## Table of mean nearest-neighbour distance, surface energy, work function and band gap: films that contain oxygen

I ran PBE calculations in Quantum ESPRESSO for 11 films that contain oxygen and collected their mean nearest-neighbour distance, surface energy, work function and band gap in the table below.

```
crystal           crystal structure    film  mean nearest-neighbour distance (Å)  surface energy (J/m²)  work function (eV)  band gap (eV)
Ca3Cu2Cl2O4(101)             I4/mmm   3.8 Å                               2.1940                  0.679                 5.2          0.000
BaZrO2(11-20)                   R3m   3.7 Å                               2.2091                  0.188                 2.2          0.000
CdO(110)                  rock salt   6.8 Å                               2.2707                  1.108                 5.0          0.000
YO(001)                   rock salt   7.2 Å                               2.3839                  0.750                 2.7          0.000
TaWO4(010)                     Cmmm  14.2 Å                               1.9849                  1.199                 4.9          0.000
Na2SeO(110)                  P4/mmm   4.1 Å                               2.4235                  0.333                 4.0          0.000
RuO2(001)                    rutile   9.4 Å                               1.9058                  1.613                 4.5          0.000
CoPdO2(11-20)                  R-3m   5.7 Å                               1.8921                  1.459                 4.8          0.000
Fe2NiO3(001)                 I4/mmm   6.5 Å                               2.0813                  0.337                 3.9          0.000
InCuO2(10-10)                  R-3m   6.8 Å                               1.8903                  1.199                 5.6          0.000
ZnO(110)                  rock salt  13.8 Å                               2.1026                  1.377                 5.1          0.000
```

On the whole, the mean nearest-neighbour distance is smaller where the surface energy is higher. An exception is CdO(110): its surface energy is higher than that of Fe2NiO3(001) (1.108 J/m² against 0.337 J/m²), yet its mean nearest-neighbour distance is larger (2.2707 Å against 2.0813 Å). Likewise, YO(001) does not follow the trend when set against BaZrO2(11-20): with 0.750 J/m² its surface energy is higher than the 0.188 J/m² of BaZrO2(11-20), and still its mean nearest-neighbour distance is larger (2.3839 Å vs. 2.2091 Å). Na2SeO(110) has the largest mean nearest-neighbour distance in the table, 2.4235 Å, and InCuO2(10-10) has the smallest mean nearest-neighbour distance, 1.8903 Å.